Computed effective hole mass, minimum optical phonon frequency and lattice parameter a for crystals of space group Imm2 that contain arsenic

The following table gives calculated values for 12 crystals of space group Imm2 that contain arsenic. The effective hole mass, minimum optical phonon frequency and lattice parameter a were computed with PBEsol, and all runs were performed with Quantum ESPRESSO.

| crystal | hole mass (mₑ) | min. optical phonon at Γ (cm⁻¹) | a (Å) |
|---|---|---|---|
| Al3SbAsP | 0.24 | 69 | 4.076 |
| Al3In2As4P | 0.17 | 48 | 4.093 |
| Al2GaSb2As | 0.13 | 62 | 4.242 |
| Al2GaAs3 | 0.18 | 81 | 4.015 |
| AlGa2As2P | 0.17 | 72 | 3.961 |
| Al3BiAs2 | 0.35 | 53 | 4.165 |
| B3SbAsP | 0.24 | 138 | 3.414 |
| Al3As2P | 0.27 | 92 | 3.964 |
| Al2GaAsP2 | 0.26 | 97 | 3.913 |
| Al5AsP4 | 0.43 | 87 | 3.898 |
| Al2GaAs2P | 0.25 | 91 | 3.958 |
| AlIn2AsP2 | 0.17 | 66 | 4.112 |

On the whole, lattice parameter a and minimum optical phonon frequency move in opposite directions across the table, although individual crystals depart from this. The comparison of Al2GaSb2As with Al3In2As4P runs against this tendency. Although the lattice parameter a of Al2GaSb2As is larger, at 4.242 Å compared with 4.093 Å, its minimum optical phonon frequency of 62 cm⁻¹ is higher than the 48 cm⁻¹ of Al3In2As4P.